# Table of mean nearest-neighbour distance and band gap for crystals that contain caesium

This table covers 12 crystals that contain caesium. Its columns give the mean nearest-neighbour distance and band gap. The numbers come from PBE calculations run in GPAW. Note the mean atomic mass in the table. It depends only on the formula and is not a calculation result.

```
crystal              structure  mean nearest-neighbour distance (Å)  mean atomic mass (u)  band gap (eV)
Cs3Sb                    Fm-3m                                 4.04                 130.1           0.63
Cs5Ag3                    P3m1                                 3.66                 123.5           0.00
Cs5RbCl6                  P2/m                                 3.57                  80.2           4.99
Cs4PbBr6                  R-3c                                 3.31                 110.8           3.88
Cs2Sn2Br3Cl3              Pmmm                                 3.08                  84.9           0.61
CsSnCl3       cubic perovskite                                 3.05                  71.6           1.00
Cs2ScInBr6               Fm-3m                                 3.01                  90.5           2.37
CsLu2AsC                  P4mm                                 2.69                 114.0           0.63
Cs2Cu2I3Cl3                 Cm                                 2.67                  88.0           0.00
CsV2P2                  I4/mmm                                 2.64                  59.3           0.00
Cs2Ga2Cl3F3                R3m                                 2.46                  56.9           3.12
CsBC7                     Amm2                                 1.65                  25.3           0.43
```

The mean nearest-neighbour distance does not rise or fall in any clear way with the band gap. For these crystals, the two seem unrelated.